### Crystals that contain niobium: densities of states near the Fermi level

Below are densities of states near the Fermi level for 10 crystals that contain niobium. They come from calculations with r2SCAN, carried out in VASP. All structures had first been relaxed using PBEsol. The mean atomic mass needs no calculation, since it follows from the formula of each crystal.

| crystal | structure | DOS within 0.2 eV of the Fermi level (states/eV per atom) | mean atomic mass (u) |
|---|---|---|---|
| NbMo3C2N2 | P3m1 | 0.31 | 54.10 |
| Ba2ZrNbO6 | P4/mmm | 0.23 | 55.48 |
| Nb2CN | Pmmn | 0.40 | 52.96 |
| TiNbN2 | I4_1/amd | 0.44 | 42.20 |
| TaNb3WC5 | R3m | 0.35 | 70.36 |
| Nb2S5 | I4/mmm | 0.41 | 49.44 |
| NbO2 | P4_2/mnm | 0.47 | 41.63 |
| NbMo2CN2 | P-6m2 | 0.28 | 54.14 |
| Nb4VC2N3 | P-6m2 | 0.47 | 48.86 |
| Nb4BCS2 | P-3m1 | 0.39 | 57.32 |

Broadly, a higher mean atomic mass comes with a lower density of states near the Fermi level in this table, although the pattern is not strict. For TaNb3WC5 and Ba2ZrNbO6 the order is different: TaNb3WC5 has the higher mean atomic mass (70.36 u versus 55.48 u), while its density of states near the Fermi level (0.35 states/eV per atom) is higher than that of Ba2ZrNbO6 (0.23 states/eV per atom). A further exception is Nb4BCS2 compared with NbMo3C2N2. Although Nb4BCS2 has a higher mean atomic mass (57.32 u versus 54.10 u), its density of states near the Fermi level of 0.39 states/eV per atom is higher than the 0.31 states/eV per atom found for NbMo3C2N2.